## Formation energy, minimum optical phonon frequency and volume per atom of crystals of space group R3m

Calculated values of formation energy, minimum optical phonon frequency and volume per atom are given below for 6 crystals of space group R3m. All were obtained with MACE-MPA-0 using MACE.

| crystal | formation energy (eV/atom) | min. optical phonon at Γ (cm⁻¹) | volume per atom (Å³) |
|---|---|---|---|
| Ba4GeTe4Se | -1.4321 | -76.93 | 39.34 |
| K2ReBr3Cl3 | -1.2782 | -28.04 | 31.63 |
| AlInSbP | -0.2371 | 49.79 | 27.42 |
| ZnCdSe2 | -0.6569 | 39.11 | 26.85 |
| HfTiV2Si4 | -0.3649 | 94.66 | 15.06 |
| ZrHfAl4C5 | -0.4401 | 90.22 | 12.08 |

The minimum optical phonon frequency is mostly lower where the volume per atom is larger. Against this trend, the minimum optical phonon frequency of AlInSbP (49.79 cm⁻¹) is higher than that of ZnCdSe2 (39.11 cm⁻¹), even though the volume per atom of AlInSbP (27.42 Å³) is larger than that of ZnCdSe2 (26.85 Å³). Among the crystals listed, HfTiV2Si4 has the highest minimum optical phonon frequency, at 94.66 cm⁻¹, and Ba4GeTe4Se the lowest, at -76.93 cm⁻¹.

A negative entry in the phonon table stands for an imaginary frequency. The presence of an imaginary frequency shows that the structure is not stable in this form.